# Computed maximum gap near the Fermi level and maximum atomic spin moment of point defects in crystals that contain selenium

Below are 8 point defects in crystals that contain selenium. For each one, the table shows the maximum gap near the Fermi level and maximum atomic spin moment that come out of our HSEsol calculations in VASP. Before these calculations, we relax the crystal structures with a different method, PBE+D3(BJ).

<table>
<tr><th>crystal</th><th>crystal structure</th><th>defect</th><th>max. gap near the Fermi level (eV)</th><th>max. spin moment of an atom (μB)</th></tr>
<tr><td>Mo4SeS7</td><td>P3m1</td><td>3.57% Br</td><td>0.2</td><td>0.314</td></tr>
<tr><td>Mo2TeSe2S</td><td>P3m1</td><td>Se vacancy (site 1 of 2), cell of 23 atoms</td><td>0.4</td><td>0.008</td></tr>
<tr><td>MoSe2</td><td>P6_3/mmc</td><td>Fe-doped, −3% biaxial strain in the (0001) plane, cell of 24 atoms</td><td>0.4</td><td>2.999</td></tr>
<tr><td>W3MoTe4Se4</td><td>Cm</td><td>Se interstitial, cell of 25 atoms</td><td>0.5</td><td>0.000</td></tr>
<tr><td>Al4SeS3</td><td>P3m1</td><td>P-doped, cell of 32 atoms</td><td>0.6</td><td>0.243</td></tr>
<tr><td>Al2SeS</td><td>P-6m2</td><td>As-doped, cell of 72 atoms</td><td>1.0</td><td>0.216</td></tr>
<tr><td>Ga3In5Se5S3</td><td>Cm</td><td>Se-on-In antisite (site 5 of 5), cell of 32 atoms</td><td>1.1</td><td>0.372</td></tr>
<tr><td>Al2Se2BrCl</td><td>Pmm2</td><td>Al vacancy (next to 2 Cl and 4 Se), −1.2% biaxial strain in the (001) plane, cell of 23 atoms</td><td>1.7</td><td>0.282</td></tr>
</table>

Maximum atomic spin moment goes up and down with no clear relation to maximum gap near the Fermi level in these crystals. If we scan the maximum atomic spin moment column, Fe-doped MoSe2 comes out on top and the Se interstitial in W3MoTe4Se4 ends up at the bottom.